The bulk modulus, minimum optical phonon frequency and volume per atom reported here for 9 crystals of two elements are calculated values. I obtained them with HSE12s, as implemented in the unnamed code, and list them in the table. Unlike the other columns, the mean atomic mass is not a result of the calculations but is fixed by the formula.

| crystal | bulk modulus (GPa) | mean atomic mass (u) | min. optical phonon at Γ (cm⁻¹) | volume per atom (Å³) |
|---|---|---|---|---|
| TiNi3 (Cu3Au type) | 214 | 55.99 | 182.24 | 11.219 |
| GaCu7 (Fm-3m) | 117 | 64.32 | 98.74 | 12.423 |
| Cu7Ge (Fm-3m) | 117 | 64.68 | 94.61 | 12.427 |
| Rh7Sn (Fm-3m) | 265 | 104.89 | 110.21 | 14.036 |
| Pt7Sn (Fm-3m) | 249 | 185.53 | 67.33 | 15.574 |
| InMo3 (P4/mmm) | 176 | 100.67 | 124.90 | 16.820 |
| Zn2Si (antifluorite) | 75 | 52.95 | 138.34 | 17.357 |
| Au7Sn (Fm-3m) | 128 | 187.19 | 35.96 | 18.225 |
| Ta3In (P4/mmm) | 173 | 164.42 | 114.18 | 18.692 |

The minimum optical phonon frequency ranges from 35.96 cm⁻¹ for Au7Sn to 182.24 cm⁻¹ for TiNi3. I observe a general tendency for the mean atomic mass to be lower in crystals whose minimum optical phonon frequency is higher, with some exceptions. An exception is Ta3In: its minimum optical phonon frequency of 114.18 cm⁻¹ is higher than that of Cu7Ge (94.61 cm⁻¹), but its mean atomic mass is higher, 164.42 u compared with 64.68 u. The mean minimum optical phonon frequency is 71.17 cm⁻¹ among the 3 crystals that contain tin and 125.50 cm⁻¹ among those that do not.